The formation energy and band gap of crystals of 5 elements

For this comparison I took 10 crystals of 5 elements and calculated their formation energy and band gap with r2SCAN, using GPAW. I include the mean atomic mass for reference. It depends only on the formula.

```json
[
  {"crystal": "Al4NiCuRhRu (Pm)", "formation energy (eV/atom)": -0.7203, "band gap (eV)": 0.00, "mean atomic mass (u)": 54.27},
  {"crystal": "ZnCu2SnSeS3 (C2)", "formation energy (eV/atom)": -0.5622, "band gap (eV)": 0.39, "mean atomic mass (u)": 60.79},
  {"crystal": "Cs2Y2Hg2Se5S (Amm2)", "formation energy (eV/atom)": -1.4870, "band gap (eV)": 1.98, "mean atomic mass (u)": 105.98},
  {"crystal": "SrCaHfPbO6 (F-43m)", "formation energy (eV/atom)": -2.6493, "band gap (eV)": 3.34, "mean atomic mass (u)": 60.94},
  {"crystal": "ZrTiSnPb3O9 (Pm)", "formation energy (eV/atom)": -2.2750, "band gap (eV)": 2.97, "mean atomic mass (u)": 68.23},
  {"crystal": "MgZnCdTeSe2 (Cmc2_1)", "formation energy (eV/atom)": -0.9345, "band gap (eV)": 1.64, "mean atomic mass (u)": 81.27},
  {"crystal": "MgAl2In2CdS8 (Imm2)", "formation energy (eV/atom)": -1.0988, "band gap (eV)": 2.25, "mean atomic mass (u)": 48.34},
  {"crystal": "ZnHg3TeSe2S (Amm2)", "formation energy (eV/atom)": -0.3368, "band gap (eV)": 0.00, "mean atomic mass (u)": 123.09},
  {"crystal": "Zn2Hg2TeSe2S (P3m1)", "formation energy (eV/atom)": -0.4755, "band gap (eV)": 0.00, "mean atomic mass (u)": 106.19},
  {"crystal": "NbWMo2Si2C2 (P3m1)", "formation energy (eV/atom)": -0.1256, "band gap (eV)": 0.00, "mean atomic mass (u)": 68.60}
]
```

I see a general tendency for the band gap to be smaller when the formation energy is higher. It is a tendency, not a law. ZnCu2SnSeS3 and Al4NiCuRhRu break the pattern. With -0.5622 eV/atom, ZnCu2SnSeS3 has the higher formation energy (against -0.7203 eV/atom for Al4NiCuRhRu), while its band gap of 0.39 eV is larger than the 0.00 eV of Al4NiCuRhRu. NbWMo2Si2C2 has the highest formation energy here (-0.1256 eV/atom), while SrCaHfPbO6 sits at the other end with -2.6493 eV/atom.